### Crystals that contain sulfur and their mean nearest-neighbour distance and density

The mean nearest-neighbour distance and density shown here for 16 crystals that contain sulfur were not measured but calculated, with PBEsol as implemented in GPAW. The mean atomic mass required no calculation of the crystal and was obtained from the formula alone.

```
crystal        structure  mean atomic mass (u)  mean nearest-neighbour distance (Å)  density (g/cm³)
Lu2ZnS4           spinel                  77.7                                2.440              5.9
PbSnS2                Cm                  97.5                                2.876              6.6
VTl3Se3S             R3m                 116.6                                2.513              7.1
Pb2TeS            P4/nmm                 143.5                                2.959              8.1
Sc2GeTeSeS2         Imm2                  61.9                                2.578              4.5
CoNiSeS             P3m1                  57.2                                2.350              7.1
Hf4Te3S5              Cm                 104.8                                2.606              7.0
Zn6Te3SeS2          P31m                  76.5                                2.418              5.3
Ga2In6Te6SeS          P1                 106.6                                2.875              6.7
Rb2Pt3S4            Fmmm                  98.3                                2.604              6.6
Sn2Pb2TeSe2S      P4/mmm                 121.2                                2.955              7.2
MnS2               Fd-3m                  39.7                                2.308              3.9
Mg2ZnGe3S6          P2/m                  43.7                                2.600              4.1
MgZn3Se2S2          Fmm2                  55.3                                2.376              4.3
InAgTeS       I2_12_12_1                  95.6                                2.578              5.7
Cd3PbS4            Pm-3m                  84.1                                2.760              6.6
```

Among these crystals, MnS2 had the smallest mean nearest-neighbour distance (2.308 Å) and Pb2TeS the largest (2.959 Å). On the whole, the mean nearest-neighbour distance increased with the mean atomic mass, so that crystals with a higher mean atomic mass mostly had a larger mean nearest-neighbour distance. This did not hold for VTl3Se3S and Cd3PbS4. The mean atomic mass of VTl3Se3S, 116.6 u, exceeded that of Cd3PbS4, 84.1 u, but the mean nearest-neighbour distance of VTl3Se3S was smaller, at 2.513 Å against 2.760 Å. The tendency was also broken by Lu2ZnS4, whose mean atomic mass of 77.7 u was higher than the 43.7 u of Mg2ZnGe3S6, even though its mean nearest-neighbour distance was smaller, at 2.440 Å compared with 2.600 Å for Mg2ZnGe3S6.